For 17 crystals of space group I-4m2, the minimum direct gaps were computed at the PBE0 level with VASP 6.6.1. The results are collected in the table. The calculations were performed on structures previously relaxed at the r2SCAN level. Unlike the other values, the mean atomic mass follows from the chemical formula.

| crystal | minimum direct gap (eV) | mean atomic mass (u) |
|---|---|---|
| Ga3B2N5 | 5.1 | 30 |
| Zn2CdS3 | 3.4 | 57 |
| In3BiP2 | 0.3 | 103 |
| In3SbP2 | 1.2 | 88 |
| ScAl2InN4 | 4.1 | 34 |
| Lu2H2C | 2.8 | 73 |
| Y2ScInN4 | 2.6 | 49 |
| Hg5SeS4 | 0.5 | 121 |
| Lu2ScInN4 | 2.5 | 71 |
| In5As4P | 0.8 | 90 |
| In5SbP4 | 1.3 | 82 |
| GaIn2Sb2P | 1.0 | 96 |
| Sc2H2C | 3.1 | 21 |
| Y2H2C | 2.7 | 38 |
| In3P2N | 0.9 | 70 |
| In5As4N | 0.5 | 89 |
| In5SbAs4 | 0.5 | 100 |

Where the minimum direct gap is larger, the mean atomic mass is, as a rule, lower. An exception is formed by In5SbP4 and In3P2N: the minimum direct gap of In5SbP4 (1.3 eV) is larger than that of In3P2N (0.9 eV), yet its mean atomic mass (82 u) is higher than that of In3P2N (70 u). Zn2CdS3 and Y2H2C also depart from the tendency. Although a larger minimum direct gap is found for Zn2CdS3 (3.4 eV against 2.7 eV), its mean atomic mass is higher, with 57 u against 38 u for Y2H2C. The 3 crystals that contain arsenic have a mean minimum direct gap of 0.6 eV, the others one of 2.2 eV. The largest minimum direct gap in the table is found for Ga3B2N5 (5.1 eV), the smallest for In3BiP2 (0.3 eV).